Films that contain zirconium: mean nearest-neighbour distance, density of states near the Fermi level and work function

Here we give calculated mean nearest-neighbour distance, density of states near the Fermi level and work function for 9 films that contain zirconium. All values come from r2SCAN runs in the unnamed code.

```
crystal,crystal structure,film,mean nearest-neighbour distance (Å),DOS within 0.2 eV of the Fermi level (states/eV per atom),work function (eV)
ZrHfAg(001),–,"12 Å, Hf at the surface",2.9760,1.4,3.8
Zr3AlIn2(110),P4/mmm,4.4 Å,2.9654,1.9,3.7
Th3ZrNi4(100),–,"14 Å, Zr at the surface",2.6891,0.9,3.1
Zr2WSi2(100),P4/mbm,13.3 Å,2.5731,0.6,3.9
ZrHfN(100),Cmmm,7.5 Å,2.2121,0.6,3.6
Zr3TiN2(010),Amm2,7.7 Å,2.1654,0.7,3.3
ZrTiN2(110),P4/mmm,11.0 Å,2.1621,0.4,2.3
ZrNb3C4(11-20),R-3m,6.4 Å,2.1186,0.4,3.7
ZrTiVN3(11-20),P3m1,7.6 Å,1.9886,0.5,3.0
```

On the whole, entries whose density of states near the Fermi level is higher also show a larger mean nearest-neighbour distance. Compare Zr3TiN2(010) and Zr2WSi2(100): Zr3TiN2(010) has the higher density of states near the Fermi level, 0.7 states/eV per atom against 0.6 states/eV per atom, yet its mean nearest-neighbour distance of 2.1654 Å is smaller than the 2.5731 Å found for Zr2WSi2(100). For the 4 crystals that contain nitrogen, the mean density of states near the Fermi level is 0.6 states/eV per atom, compared with 1.0 states/eV per atom for all other entries.